Calculated minimum direct gap and electron affinity of films that contain gallium

Using PBE as implemented in SIESTA 5.4.2, we computed the minimum direct gap and electron affinity of 10 films that contain gallium. The table below summarizes these values. The calculations start from structures that had already been relaxed with PBEsol.

```
crystal,crystal structure,film,minimum direct gap (eV),electron affinity (eV)
AlGaO3(0001),R-3,8.8 Å,3.778,2.85
Al2GaAsP2(11-20),P3m1,3.9 Å,2.163,3.54
GaInAs2(11-20),P3m1,8.3 Å,1.407,3.62
LiGaSeS(100),Pmn2_1,5.8 Å,2.062,3.74
GaInO3(0001),R-3,4.7 Å,1.505,3.79
GaN(110),zinc blende,20.7 Å,1.651,3.98
MgGaInO4(11-20),R3m,6.7 Å,1.893,4.08
GaInSb2(11-20),P3m1,6.7 Å,0.966,4.21
Ga2InN3(110),–,"10 Å, In at the surface",0.285,4.26
Al2Ga2GeO8(001),C2/m,22.9 Å,1.464,5.20
```

There is a broad tendency for the electron affinity to be smaller in crystals whose minimum direct gap is larger. The trend does not hold for MgGaInO4(11-20) and GaInAs2(11-20). Although the minimum direct gap of MgGaInO4(11-20), 1.893 eV, is larger than that of GaInAs2(11-20), 1.407 eV, its electron affinity is larger, at 4.08 eV against 3.62 eV. Another case that runs against the trend involves Al2Ga2GeO8(001) and GaInSb2(11-20). Although the minimum direct gap of Al2Ga2GeO8(001) is larger (1.464 eV versus 0.966 eV), its electron affinity (5.20 eV) is larger than that of GaInSb2(11-20) (4.21 eV). The values of the electron affinity span from 2.85 eV, found for AlGaO3(0001), to 5.20 eV, found for Al2Ga2GeO8(001).